Here you will find 7 oxygen vacancies in crystals that contain oxygen with their maximum gap near the Fermi level and maximum shift of a host atom, each value calculated using PBE as implemented in Quantum ESPRESSO 7.5.

| crystal | crystal structure | defect | max. gap near the Fermi level (eV) | max. shift of a host atom (Å) |
|---|---|---|---|---|
| BaSrTi2O6 | I4mm | O vacancy (6-fold site), cell of 39 atoms | 2.04 | 0.350 |
| CaSO4 | F-43m | O vacancy, cell of 23 atoms | 4.21 | 0.320 |
| ZrHfGe2O8 | I-4 | O vacancy (site 2 of 2), cell of 23 atoms | 2.63 | 0.320 |
| MgHfTa2O8 | C2 | O vacancy (site 2 of 4), cell of 23 atoms | 2.45 | 0.101 |
| SiO2 | C2 | O vacancy (site 5 of 8), cell of 23 atoms | 4.71 | 0.298 |
| Al2O3 | R-3c | O vacancy, cell of 39 atoms | 3.89 | 0.111 |
| HfTiO4 | Pc | O vacancy (site 2 of 4), cell of 23 atoms | 2.61 | 0.114 |

If you sort the entries by maximum gap near the Fermi level, the maximum shift of a host atom does not follow any clear pattern. The O vacancy in ZrHfGe2O8 and the O vacancy in HfTiO4 are almost equal in maximum gap near the Fermi level, at 2.63 eV and 2.61 eV. In maximum shift of a host atom they are clearly apart, at 0.320 Å and 0.114 Å. Of all entries, the O vacancy in BaSrTi2O6 has the largest maximum shift of a host atom (0.350 Å) and the O vacancy in MgHfTa2O8 has the smallest maximum shift of a host atom (0.101 Å).